# Mean nearest-neighbour distances of crystals of space group Cmce

We calculate the mean nearest-neighbour distances of 9 crystals of space group Cmce with PBE+D3(BJ), running VASP 6.6.1, and collect the results in this table. Unlike the other columns, the mean atomic mass follows from the formula rather than from the calculations.

| crystal | mean atomic mass (u) | mean nearest-neighbour distance (Å) |
|---|---|---|
| Sb | 121.76 | 2.8833 |
| ZrTe2 | 115.47 | 2.8889 |
| As | 74.92 | 2.4904 |
| SnO | 67.35 | 2.1681 |
| BaS2 | 67.15 | 2.4653 |
| Cl | 35.45 | 2.2707 |
| P | 30.97 | 2.2230 |
| Mn2FeO6 | 29.08 | 1.9031 |
| Mn2CrO6 | 28.65 | 1.9126 |

The mean atomic mass and the mean nearest-neighbour distance tend to rise together: a higher mean atomic mass usually comes with a larger mean nearest-neighbour distance. SnO breaks the pattern relative to Cl. Its mean atomic mass is higher (67.35 u against 35.45 u), while its mean nearest-neighbour distance is smaller (2.1681 Å against 2.2707 Å). ZrTe2 has the largest mean nearest-neighbour distance in the table, at 2.8889 Å, and Mn2FeO6 has the smallest, at 1.9031 Å.